## Comparison of crystals of space group P-1 by band gap and volume per atom

The table lists the band gap and volume per atom of 9 crystals of space group P-1, calculated with HSE06+D3 in VASP 6.6.1. The mean atomic mass is independent of the calculations, being determined by the formula.

\begin{tabular}{lrrr}
\hline
crystal & band gap (eV) & mean atomic mass (u) & volume per atom (Å³) \\
\hline
ZrHfSe6 & 1.14 & 92.9 & 23.97 \\
NbS3 & 1.17 & 47.3 & 19.04 \\
PH2C8OF3 & 2.19 & 13.5 & 12.22 \\
ZnH14C14N2Cl2O & 2.84 & 10.7 & 10.84 \\
CdH14C14N2Cl2O & 2.88 & 12.0 & 11.23 \\
HgH14C14N2Cl2O & 2.91 & 14.6 & 11.20 \\
SiH22C16Br6N2F2 & 3.64 & 16.1 & 12.14 \\
H2SeC10O2F4 & 4.01 & 16.3 & 12.33 \\
N & 9.09 & 14.0 & 21.03 \\
\hline
\end{tabular}

- Among these crystals, the volume per atom is largest for ZrHfSe6 (23.97 Å³) and smallest for ZnH14C14N2Cl2O (10.84 Å³).
- Crystals with a larger volume per atom tend to have a higher mean atomic mass as well.
- One departure from this trend concerns PH2C8OF3 and HgH14C14N2Cl2O. Although the volume per atom of PH2C8OF3 is larger (12.22 Å³ versus 11.20 Å³), its mean atomic mass is lower (13.5 u versus 14.6 u).
- The same irregularity appears for N relative to SiH22C16Br6N2F2: a larger volume per atom of 21.03 Å³, compared with 12.14 Å³, goes with a lower mean atomic mass of 14.0 u, compared with 16.1 u.
- Of the crystals listed, 6 contain carbon. Their volume per atom averages 11.66 Å³, that of the others 21.35 Å³.